## Densities of states near the Fermi level: values for crystals that contain nitrogen

Calculations with PW91 in Quantum ESPRESSO 7.5 supplied the densities of states near the Fermi level shown below for 13 crystals that contain nitrogen. The crystal structures had previously been relaxed with PBEsol. Unlike the other columns, the mean atomic mass comes from the formula rather than from the calculations.

| crystal | structure | DOS within 0.2 eV of the Fermi level (states/eV per atom) | mean atomic mass (u) |
|---|---|---|---|
| MoN | P6_3/mmc | 0.376 | 54.98 |
| Hf2Ti2MoN5 | I4mm | 0.415 | 61.87 |
| Hf2Ti2VN5 | I4mm | 0.471 | 57.37 |
| Zr4CN | Cmmm | 0.635 | 65.15 |
| TiWN | I4_1md | 0.567 | 81.90 |
| HfNbCN | R3m | 0.329 | 74.35 |
| ZrTiNbN3 | Imm2 | 0.407 | 45.67 |
| ZrHfNbN3 | Imm2 | 0.325 | 67.44 |
| ZrHfCN | R3m | 0.251 | 73.93 |
| Nb2VN3 | P-3m1 | 0.608 | 46.46 |
| TiNb2MoN4 | P2/m | 0.278 | 48.21 |
| ZrN | rock salt | 0.327 | 52.62 |
| AlBPN | Cm | 0.130 | 20.69 |

Sorting the crystals by density of states near the Fermi level leaves the mean atomic mass without any clear pattern. At one end of the range stands Zr4CN, with a density of states near the Fermi level of 0.635 states/eV per atom. At the other stands AlBPN, with 0.130 states/eV per atom.

It should be borne in mind that calculations of this sort cannot establish whether all of these crystals can be made. Some exist only on paper.